Each row gives the calculated mean nearest-neighbour distance, density of states near the Fermi level and Fermi velocity of one of 10 crystals that contain silver (PW91, VASP).

| crystal | structure | mean nearest-neighbour distance (Å) | DOS within 0.2 eV of the Fermi level (states/eV per atom) | mean Fermi velocity (×10⁵ m/s) |
|---|---|---|---|---|
| Hf2CdAg | P4mm | 2.991 | 0.4 | 5.285 |
| Li2Ag | R3m | 2.785 | 0.4 | 8.772 |
| MgAg | CsCl type | 2.886 | 0.3 | 12.806 |
| Ni2AgRh | P3m1 | 2.543 | 1.6 | 2.025 |
| AlAg3 | Fm-3m | 2.818 | 0.3 | 13.022 |
| AgMo | R-3m | 2.773 | 0.8 | 5.840 |
| Co2AgRh | P3m1 | 2.523 | 0.8 | 3.689 |
| Li3Ag | Fm-3m | 2.799 | 0.4 | 7.592 |
| LiMg2Ag | Heusler | 2.890 | 0.3 | 10.353 |
| AgRhRu2 | P3m1 | 2.640 | 1.1 | 3.475 |

Where the mean nearest-neighbour distance is larger, the density of states near the Fermi level tends to be lower. Hf2CdAg goes against this: its mean nearest-neighbour distance is larger than that of AlAg3 (2.991 Å against 2.818 Å), yet its density of states near the Fermi level is higher (0.4 states/eV per atom against 0.3 states/eV per atom). Hf2CdAg has the largest mean nearest-neighbour distance in the table, 2.991 Å, and Co2AgRh the smallest, 2.523 Å.